Lattice parameter a and density of crystals of space group P-43m

For 9 crystals of space group P-43m, I calculated lattice parameter a and density with optB86b-vdW in VASP, and the table collects them. Unlike the other columns, the mean atomic mass follows from the formula alone.

```
crystal    a (Å)  density (g/cm³)  mean atomic mass (u)
Cd3HgSe4  6.1615            6.060                106.71
ZnCd3Se4  6.0290            5.444                 89.81
MgCd3Se4  6.0965            4.964                 84.68
Ga4As3N   5.4128            5.420                 64.71
SiSn3C4   4.8945            6.122                 54.03
KMnCu3S4  5.7295            3.646                 45.88
Mo3SiC4   4.6067            6.182                 45.50
KVCu3S4   5.7568            3.559                 45.44
Al4As3N   5.3567            3.745                 43.34
```

By and large, the mean atomic mass is higher for crystals whose lattice parameter a is larger. Not every crystal follows the trend. For KVCu3S4 the lattice parameter a is 5.7568 Å, larger than the 4.8945 Å of SiSn3C4, and still its mean atomic mass (45.44 u) is lower than that of SiSn3C4 (54.03 u). The 3 crystals that contain selenium have a mean lattice parameter a of 6.0957 Å, the others one of 5.2928 Å. Of all entries, Cd3HgSe4 shows the largest lattice parameter a, 6.1615 Å, and Mo3SiC4 the smallest, 4.6067 Å.